The table below lists the electron affinity, ionisation energy and minimum direct gap of 8 films with (001) faces, as calculated with LDA in SIESTA. Relaxation of the crystal structures had been carried out beforehand with PBE.

| crystal | crystal structure | film | electron affinity (eV) | ionisation energy (eV) | minimum direct gap (eV) |
|---|---|---|---|---|---|
| Al4SiO8(001) | C2/m | 22.3 Å | 4.409 | 6.879 | 2.5 |
| HfGeO4(001) | I4_1/a | 7.9 Å | 4.369 | 7.729 | 3.6 |
| CdAs(001) | Pbca | 12.3 Å | 4.314 | 4.677 | 0.5 |
| Li2InCuP2(001) | – | 7 Å, Li at the surface | 2.831 | 3.461 | 0.7 |
| NaBiSe2(001) | Fd-3m | 15.1 Å | 3.783 | 5.104 | 1.5 |
| CaSnO3(001) | Pnma | 8.4 Å | 5.016 | 6.149 | 1.1 |
| Sc2InN3(001) | Immm | 19.4 Å | 3.248 | 3.738 | 0.5 |
| YNbO4(001) | P2/c | 8.0 Å | 3.899 | 7.360 | 3.5 |

Of the crystals in the table, CaSnO3(001) had the largest electron affinity, at 5.016 eV, and Li2InCuP2(001) the smallest, at 2.831 eV. The table showed a tendency for the ionisation energy to be higher in crystals where the electron affinity was larger. Compared with HfGeO4(001), CaSnO3(001) had a larger electron affinity, 5.016 eV against 4.369 eV, and yet a lower ionisation energy, 6.149 eV against 7.729 eV, contrary to the tendency. A mean electron affinity of 4.423 eV was found for the 4 crystals that contain oxygen, against 3.544 eV for the rest. Although their electron affinity was almost identical, 4.369 eV for HfGeO4(001) and 4.314 eV for CdAs(001), the two differed clearly in ionisation energy, with 7.729 eV against 4.677 eV.